### Films with (110) faces that contain germanium, density of states near the Fermi level and work function

6 films with (110) faces that contain germanium, density of states near the Fermi level and work function. All values calculated with PBEsol in GPAW. Structures: relaxed with PBE prior to these calculations.

| crystal | crystal structure | film | DOS within 0.2 eV of the Fermi level (states/eV per atom) | work function (eV) |
|---|---|---|---|---|
| TiSiGe(110) | F222 | 8.5 Å | 0.6 | 4.07 |
| Ti3Ni2PtGe6(110) | – | 10 Å, Pt at the surface | 0.6 | 4.62 |
| WSiGe(110) | Cmcm | 12.1 Å | 0.4 | 4.64 |
| TiNiGe2(110) | – | 10 Å, Ni at the surface | 0.7 | 4.55 |
| Li5Ga6Ru5Ge4(110) | – | 11 Å, Ge at the surface | 0.5 | 4.33 |
| GePb(110) | zinc blende | 6.8 Å | 0.4 | 4.47 |

The work function of Ti3Ni2PtGe6(110) (4.62 eV) is close to that of WSiGe(110) (4.64 eV). Their densities of states near the Fermi level differ clearly: 0.6 states/eV per atom against 0.4 states/eV per atom. In this table, density of states near the Fermi level does not follow work function in any clear way.